Volume per atom and density for a set of crystals of space group R3m

This section collects volume per atom and density for 20 crystals of space group R3m. The values are results of SevenNet-l3i5 calculations carried out with SevenNet. Unlike the other columns, the mean atomic mass is taken from the formula and not from the calculations.

```
crystal,mean atomic mass (u),volume per atom (Å³),density (g/cm³)
PbTiO3,61,13.0,7.7
Al2Ga3As3P2,55,22.4,4.1
SnPb3,185,42.6,7.2
MgSnN2,43,14.5,4.9
Ti3V2CN4,31,9.3,5.6
Si3Ge,39,21.2,3.1
CdHg3Te4,153,36.8,6.9
HfTi3VN5,44,9.8,7.5
Sn4SeS7,65,24.9,4.3
MgPbSeS,86,24.1,5.9
Y2Sc2GaN5,41,12.5,5.4
Tl3BiSe3,151,32.9,7.6
ZnGeN2,42,11.9,5.8
Lu2YAlN4,65,12.5,8.6
AlNiCuIr,85,12.6,11.2
Zn5Se2S3,58,21.6,4.5
Si9Sn7,68,26.8,4.2
Mg2Cd3Te5,102,35.7,4.8
Hf2VMo2N5,67,10.6,10.5
Mg2TeSe,64,30.6,3.5
```

Among these crystals, SnPb3 has the largest volume per atom (42.6 Å³), while Ti3V2CN4 has the smallest (9.3 Å³). The mean atomic mass and the volume per atom tend to rise together: a higher mean atomic mass usually comes with a larger volume per atom. Not every pair follows the rule. For Hf2VMo2N5 the mean atomic mass is 67 u and for Si3Ge it is 39 u, yet the volume per atom of Hf2VMo2N5 (10.6 Å³) is smaller than that of Si3Ge (21.2 Å³). Si9Sn7 and Hf2VMo2N5 have nearly the same mean atomic mass (68 u and 67 u), but their volume per atom differs clearly: 26.8 Å³ against 10.6 Å³. Among the entries, 3 contain tellurium. Their mean volume per atom is 34.4 Å³, compared with 19.0 Å³ for the rest.